### Electron–phonon coupling constant, density and Drude plasma energy across crystals that contain copper

The table lists the electron–phonon coupling constant, density and Drude plasma energy of 16 crystals that contain copper, calculated with r2SCAN in the unnamed plane-wave code. Unlike the other columns, the mean atomic mass follows directly from the formula.

| crystal | electron–phonon coupling λ | density (g/cm³) | Drude plasma energy (eV) | mean atomic mass (u) |
|---|---|---|---|---|
| Al5Cu (Pmmm) | 0.427 | 3.6 | 9.959 | 33.1 |
| ZrCu2Si2 (I4/mmm) | 0.252 | 6.4 | 2.946 | 54.9 |
| Al3Cu2Ru (P4/mmm) | 0.181 | 6.5 | 5.593 | 51.5 |
| SrCuAgGe2 (I-4m2) | 0.346 | 6.7 | 5.586 | 80.9 |
| AlCuRh (half-Heusler) | 0.633 | 7.2 | 5.510 | 64.5 |
| V3Cu2 (I4/mmm) | 0.515 | 7.4 | 3.921 | 56.0 |
| AlCu2Ag (P4mm) | 0.296 | 8.0 | 8.215 | 65.5 |
| Ni3CuSn2 (P6/mmm) | 0.131 | 8.3 | 4.626 | 79.5 |
| ZnCu (NiAs type) | 0.281 | 8.6 | 9.195 | 64.5 |
| ZnNiCu2 (P4/mmm) | 0.116 | 9.1 | 5.975 | 62.8 |
| CuPd (CsCl type) | 0.096 | 10.7 | 5.981 | 85.0 |
| TiCuW (P4/nmm) | 0.267 | 11.2 | 4.430 | 98.4 |
| CuRu5 (P-6m2) | 0.484 | 11.8 | 6.742 | 94.8 |
| Cu2Pt (cubic Laves) | 0.208 | 14.2 | 6.461 | 107.4 |
| AlCuPt2 (P4/mmm) | 0.170 | 14.5 | 4.355 | 120.2 |
| CuW3 (Cu3Au type) | 0.439 | 17.2 | 6.518 | 153.8 |

AlCuRh has the largest electron–phonon coupling constant in the table, 0.633, and CuPd the smallest, 0.096. The table reveals no clear link between the electron–phonon coupling constant and the density.